# Crystals that contain bismuth: minimum direct gaps

Listed here are 10 crystals that contain bismuth together with their minimum direct gaps. The calculations used optB88-vdW as implemented in VASP. The calculations start from structures already relaxed with PBEsol. Mean atomic masses come straight from the formulas, not from the calculations.

\begin{tabular}{lrrr}
\hline
crystal & structure & mean atomic mass (u) & minimum direct gap (eV) \\
\hline
LaAl2BiO6 & R32 & 49.78 & 2.853 \\
SrLiHfBiO6 & F-43m & 57.80 & 1.763 \\
NaSrHfBiO6 & F-43m & 59.41 & 1.701 \\
ScBiO3 & Pnma & 60.39 & 2.955 \\
NbBiO4 & Cmmm & 60.98 & 1.412 \\
KSrHfBiO6 & F-43m & 61.02 & 1.575 \\
Cs2CuBiCl6 & Fm-3m & 75.10 & 1.829 \\
TaBiO4 & Cmmm & 75.65 & 1.781 \\
LiZr2BiSe6 & Pmm2 & 87.22 & 0.924 \\
BaBiIO2 & Cmcm & 101.04 & 3.296 \\
\hline
\end{tabular}

The minimum direct gap and the mean atomic mass of these crystals vary independently, as far as the table shows. At the top of the range in minimum direct gap stands BaBiIO2 with 3.296 eV. At the bottom stands LiZr2BiSe6 with 0.924 eV.